# Band gap, density and lattice parameter a computed for a set of crystals of space group P-43m that contain selenium

The band gap, density and lattice parameter a of 8 crystals of space group P-43m that contain selenium were computed at the AM05 level with SIESTA. The table below collects the results. The column for mean atomic mass was derived from the chemical formula, not calculated.

```
crystal   band gap (eV)  density (g/cm³)  mean atomic mass (u)   a (Å)
Zn4SeO3           0.000            5.773                  48.6  4.8167
Hg4SeS3           0.000            7.460                 122.2  6.0147
Zn4Se3O           0.566            5.529                  64.3  5.3659
ZnCd3Se4          0.842            5.594                  89.8  5.9747
NbCu3Se4          1.412            5.493                  74.9  5.6587
Zn4Se3S           1.568            4.951                  66.3  5.6244
Zn4SeS3           2.019            4.411                  54.6  5.4781
Mg3ZnSe4          2.297            3.662                  56.8  5.9053
```

The calculated lattice parameter a was largest for Hg4SeS3 (6.0147 Å) and smallest for Zn4SeO3 (4.8167 Å). Crystals with a higher mean atomic mass mostly had a larger lattice parameter a as well. Zn4Se3S was an exception when compared with Mg3ZnSe4. Its mean atomic mass was higher, 66.3 u against 56.8 u, and yet its lattice parameter a was smaller, 5.6244 Å against 5.9053 Å.